### Values of mean nearest-neighbour distance and density of states near the Fermi level across films that contain tantalum

We report the calculated mean nearest-neighbour distance and density of states near the Fermi level of 20 films that contain tantalum. All values come from LDA runs in the unnamed plane-wave code.

| crystal | crystal structure | film | mean nearest-neighbour distance (Å) | DOS within 0.2 eV of the Fermi level (states/eV per atom) |
|---|---|---|---|---|
| TaN(10-10) | P-62m | 11.9 Å | 2.061 | 0.3 |
| TaNbC2(11-20) | P-6m2 | 7.3 Å | 2.057 | 0.5 |
| Ta3Nb2N5(10-10) | – | 7 Å, Nb at the surface | 2.062 | 0.4 |
| TaNbN2(100) | Imm2 | 7.3 Å | 2.116 | 0.5 |
| Ta5W7Mo2(100) | – | 11 Å, Mo at the surface | 2.659 | 1.2 |
| TaRe(100) | Cmmm | 9.4 Å | 2.606 | 0.9 |
| TaAlGe(0001) | – | 9 Å, Al at the surface | 2.614 | 0.7 |
| ZrTi2Ta3Si6(100) | – | 10 Å, Zr at the surface | 2.553 | 0.6 |
| Ti4Ta(10-10) | – | 13 Å, Ta at the surface | 2.663 | 1.4 |
| TaW(100) | Cmmm | 11.1 Å | 2.674 | 1.1 |
| Ta5Nb2W7(100) | – | 11 Å, Nb at the surface | 2.676 | 1.1 |
| Ti2Ta3NbSi6(100) | – | 10 Å, Nb at the surface | 2.540 | 0.7 |
| Ta2AsP(010) | Imm2 | 10.1 Å | 2.495 | 0.5 |
| HfTiTaN3(11-20) | P3m1 | 4.6 Å | 2.079 | 0.6 |
| Ta3V2N5(10-10) | – | 7 Å, V at the surface | 2.010 | 0.6 |
| Ta3Ru2N5(10-10) | – | 7 Å, Ru at the surface | 2.020 | 0.4 |
| Ta10Bi2As3P5(010) | – | 8 Å, Bi at the surface | 2.544 | 0.4 |
| TiTaSi2(010) | Cmmm | 11.1 Å | 2.547 | 0.6 |
| TaGeC2(10-10) | P6_3mc | 14.1 Å | 1.974 | 0.2 |
| TiTa3C3(11-20) | R3m | 7.7 Å | 2.060 | 0.6 |

The largest mean nearest-neighbour distance belongs to Ta5Nb2W7(100) (2.676 Å), the smallest to TaGeC2(10-10) (1.974 Å). Crystals with a larger mean nearest-neighbour distance tend to have a higher density of states near the Fermi level as well. The trend does not hold for Ta10Bi2As3P5(010) and Ta3V2N5(10-10). Although the mean nearest-neighbour distance of Ta10Bi2As3P5(010) is larger (2.544 Å versus 2.010 Å), its density of states near the Fermi level, 0.4 states/eV per atom, is lower than that of Ta3V2N5(10-10), 0.6 states/eV per atom.